Computed electron affinity, band gap and ionisation energy for films with (110) faces

Here I report calculated electron affinity, band gap and ionisation energy for 6 films with (110) faces. All values come from PBEsol+D3 calculations carried out in SIESTA 5.4.2. Before these calculations, I relaxed the crystal structures with a different method, PBE.

| crystal | crystal structure | film | electron affinity (eV) | band gap (eV) | ionisation energy (eV) |
|---|---|---|---|---|---|
| AlAs(110) | zinc blende | 6.1 Å | 5.023 | 0.3 | 5.29 |
| AlSb(110) | zinc blende | 8.8 Å | 3.992 | 0.8 | 4.75 |
| SiC(110) | zinc blende | 15.5 Å, H-capped | 3.459 | 1.6 | 5.02 |
| InP(110) | zinc blende | 4.2 Å | 3.531 | 1.9 | 5.40 |
| Ga2InP3(110) | Cmc2_1 | 3.9 Å | 3.476 | 2.1 | 5.61 |
| AlN(110) | zinc blende | 9.3 Å | 3.132 | 2.6 | 5.72 |

I observe a tendency for the ionisation energy to increase along with the band gap, with some exceptions. Compare AlSb(110) and AlAs(110). The band gap of AlSb(110) is larger (0.8 eV against 0.3 eV), but its ionisation energy is lower (4.75 eV against 5.29 eV), contrary to the tendency.